### Point defects in crystals that contain aluminium: outward shift of the neighbours and maximum gap near the Fermi level

Below you will find 6 point defects in crystals that contain aluminium. Their outward shift of the neighbours and maximum gap near the Fermi level were computed with LDA in GPAW.

| crystal | crystal structure | defect | mean outward shift of neighbours (Å) | max. gap near the Fermi level (eV) |
|---|---|---|---|---|
| Al3Ga4As7 | Cm | As vacancy (site 4 of 7), cell of 27 atoms | −0.233 | 0.260 |
| Al2BiSb | P-4m2 | Al vacancy, cell of 31 atoms | −0.398 | 0.523 |
| AlGa4As5 | Cm | Ga-on-As antisite (site 1 of 5), cell of 30 atoms | −0.015 | 0.525 |
| GaAlAs2 | Cm | Al vacancy (site 2 of 3), cell of 23 atoms | −0.192 | 0.702 |
| AlP | zinc blende | P-on-Al antisite, cell of 32 atoms | 0.021 | 0.930 |
| Al2GaInS6 | R3 | In-on-Al antisite (site 1 of 2), cell of 30 atoms | 0.131 | 1.590 |

The maximum gap near the Fermi level ranges from 0.260 eV for the As vacancy in Al3Ga4As7 up to 1.590 eV for the In-on-Al antisite in Al2GaInS6. If you compare pairs of crystals, the one with the larger maximum gap near the Fermi level mostly also has the larger outward shift of the neighbours.

Compare the Al vacancy in Al2BiSb with the As vacancy in Al3Ga4As7: the Al vacancy in Al2BiSb has a larger maximum gap near the Fermi level (0.523 eV versus 0.260 eV), and still its outward shift of the neighbours of −0.398 Å is smaller than the −0.233 Å of the As vacancy in Al3Ga4As7. The Al vacancy in Al2BiSb and the Ga-on-As antisite in AlGa4As5 have nearly the same maximum gap near the Fermi level (0.523 eV and 0.525 eV), but their outward shift of the neighbours differs clearly: −0.398 Å against −0.015 Å. The mean maximum gap near the Fermi level is 0.496 eV for the 3 crystals that contain arsenic and 1.014 eV for all others.